# The surface energy and mean nearest-neighbour distance of films that contain zinc

The table below lists the surface energy and mean nearest-neighbour distance of 12 films that contain zinc, all calculated with PET-OMat-S+D3(BJ) in UPET.

```
crystal               crystal structure    film  surface energy (J/m²)  mean nearest-neighbour distance (Å)
Mg2Zn3SnSe3S3(10-10)               P31m  18.1 Å                    0.4                                 2.42
ZnCdTe2(11-20)                     P3m1  11.3 Å                    0.3                                 2.69
ZnTe(110)                   zinc blende  13.1 Å                    0.5                                 2.61
ZnSe(110)                   zinc blende  10.0 Å                    0.6                                 2.42
CdZnS2(11-20)                      P3m1   3.9 Å                    0.5                                 2.35
ZnGeN2(11-20)                       R3m   9.6 Å                    1.5                                 1.86
ZnHg2TeS2(100)                     Imm2   8.6 Å                    0.4                                 2.42
Zn2SeS(100)                      Pmn2_1   3.9 Å                    0.5                                 2.30
MgZn2S3(11-20)                      R3m   7.7 Å                    0.7                                 2.31
ZnHgS2(11-20)                      P3m1   3.9 Å                    0.4                                 2.32
ZnHgO2(11-20)                      P3m1   5.0 Å                    0.6                                 1.94
MgZn3O4(010)                       Amm2   7.9 Å                    2.8                                 1.91
```

ZnCdTe2(11-20) has the largest mean nearest-neighbour distance in the table, at 2.69 Å, and ZnGeN2(11-20) has the smallest mean nearest-neighbour distance, at 1.86 Å. The mean nearest-neighbour distance and the surface energy largely run against each other here: a larger mean nearest-neighbour distance usually comes with a lower surface energy. ZnTe(110) and ZnHgS2(11-20) run against this pattern. ZnTe(110) has the larger mean nearest-neighbour distance (2.61 Å vs. 2.32 Å), and still its surface energy, 0.5 J/m², is higher than the 0.4 J/m² found for ZnHgS2(11-20). ZnHgO2(11-20) and MgZn3O4(010) have almost the same mean nearest-neighbour distance (1.94 Å and 1.91 Å) but a clearly different surface energy: 0.6 J/m² against 2.8 J/m².